Below you will find 11 crystals of space group Cm. Their formation energy, density and mean nearest-neighbour distance were computed with PET-OMAD-S in UPET. The mean atomic mass column is not computed by the method. It is fixed by the formula of each crystal.

| crystal | mean atomic mass (u) | formation energy (eV/atom) | density (g/cm³) | mean nearest-neighbour distance (Å) |
|---|---|---|---|---|
| Al3GaB2N6 | 21 | -0.954 | 3.6 | 1.690 |
| Al6GaBN8 | 22 | -1.250 | 3.7 | 1.811 |
| ScAl2N3 | 23 | -1.513 | 3.4 | 1.917 |
| SiGeSnN4 | 39 | -0.260 | 6.3 | 1.904 |
| SiGe6C5 | 44 | 0.659 | 5.4 | 1.909 |
| Ga8AsP7 | 53 | -0.265 | 4.3 | 2.303 |
| AlIn2As2P | 73 | -0.285 | 4.8 | 2.459 |
| TaMoSi2Ge2 | 80 | -0.378 | 9.1 | 2.640 |
| AlIn2SbAs2 | 88 | -0.197 | 5.2 | 2.560 |
| In6SbAs3P2 | 91 | -0.163 | 5.4 | 2.598 |
| Ga3InBi2SbP | 112 | -0.026 | 6.4 | 2.549 |

The largest mean nearest-neighbour distance in the table belongs to TaMoSi2Ge2 (2.640 Å). The smallest mean nearest-neighbour distance belongs to Al3GaB2N6 (1.690 Å). On the whole, a larger mean nearest-neighbour distance goes with a higher mean atomic mass in this table. Expect some exceptions. Not every pair follows this. For TaMoSi2Ge2 the mean nearest-neighbour distance is 2.640 Å and the mean atomic mass is 80 u. For Ga3InBi2SbP they are 2.549 Å and 112 u. So the larger mean nearest-neighbour distance here comes with the lower mean atomic mass.